## Point defects in crystals that contain silicon: density of states near the Fermi level and defect formation energy

Here you find calculated density of states near the Fermi level and defect formation energy for 10 point defects in crystals that contain silicon. The method is r2SCAN, and the program is VASP.

```
crystal      crystal structure                                             defect  DOS within 0.4 eV of the Fermi level (states/eV per atom)  defect formation energy (eV)
Cr3Si                    Pm-3n                Cr-on-Si antisite, cell of 32 atoms                                                       0.73                           2.8
V2Mo8Si3Ge3                 C2         Mo vacancy (9-fold site), cell of 31 atoms                                                       0.62                           1.5
PdPtSiGe                Pmc2_1                  Pt interstitial, cell of 33 atoms                                                       0.26                           1.2
LuTiSi                  P4/nmm                   O interstitial, cell of 25 atoms                                                       0.71                          −4.9
Zr2PtIr3Si4              P-4m2                       Zr vacancy, cell of 29 atoms                                                       0.40                           3.6
NiSi2                 fluorite                       Ni vacancy, cell of 23 atoms                                                       0.25                           1.5
BaPtSi3                   I4mm                  Pt interstitial, cell of 26 atoms                                                       0.30                           0.8
Si4GeSn3                 P-43m                       Si vacancy, cell of 31 atoms                                                       0.19                           2.0
Ti4Si5Ge3                   C2  Ti-on-Ge antisite (site 3 of 3), cell of 36 atoms                                                       0.41                           0.3
ZrTaIr2Si2              Pmn2_1                       Zr vacancy, cell of 23 atoms                                                       0.51                           4.2
```

In this table, defect formation energy and density of states near the Fermi level show no clear relation. The Cr-on-Si antisite in Cr3Si has the highest density of states near the Fermi level in the table, with 0.73 states/eV per atom. The Si vacancy in Si4GeSn3 has the lowest density of states near the Fermi level, with 0.19 states/eV per atom. 3 crystals in the table contain platinum. Their mean density of states near the Fermi level is 0.32 states/eV per atom. For the others, the mean is 0.49 states/eV per atom.

We treat neutral defects only. The energies assume exchange of atoms with the pure elements.